### Table: formation energy, elastic constant C11, elastic constant C44 and shear modulus for crystals of space group P-6 that contain nitrogen

I calculated the formation energy, elastic constant C11, elastic constant C44 and shear modulus of 13 crystals of space group P-6 that contain nitrogen with MACE-MPA-0 in MACE. The results are in the table.

```
crystal,formation energy (eV/atom),C11 (GPa),C44 (GPa),shear modulus (GPa)
Si3Pb3N8,0.027,100.5,31,34.08
Hf3Sn3P5N3,-0.311,85.8,18,20.05
TaCrN2,-0.549,271.2,95,56.19
HfMoCN,-0.557,308.6,69,59.60
TaMoN2,-0.594,348.3,85,63.71
Ta2MoN3,-0.738,380.2,83,68.50
V3Al3N8,-0.914,176.6,36,38.21
Ta2VN3,-0.917,329.5,76,68.07
TaNb4VN6,-0.918,381.6,72,82.99
Ti3Si3N8,-1.143,164.8,43,42.50
HfTa2N3,-1.194,375.2,98,93.19
Hf2Ti3CrN6,-1.216,333.0,77,87.50
TiTaN2,-1.248,416.7,100,109.80
```

In most cases, the crystal with the higher formation energy has the lower shear modulus. Not every pair follows the tendency. Ta2MoN3 has a higher formation energy than Ti3Si3N8 (-0.738 eV/atom against -1.143 eV/atom), yet its shear modulus of 68.50 GPa is higher than the 42.50 GPa of Ti3Si3N8. HfMoCN and V3Al3N8 do not fit the tendency either. With -0.557 eV/atom, the formation energy of HfMoCN is higher than the -0.914 eV/atom of V3Al3N8, but the shear modulus of HfMoCN is higher, at 59.60 GPa against 38.21 GPa. Split the table by whether the crystals contain titanium: the 3 that do average -1.202 eV/atom in formation energy, the others -0.666 eV/atom. Si3Pb3N8 has the highest formation energy in the table (0.027 eV/atom). The lowest formation energy belongs to TiTaN2 (-1.248 eV/atom). These results say nothing about whether every crystal here can be made, and some exist only on paper.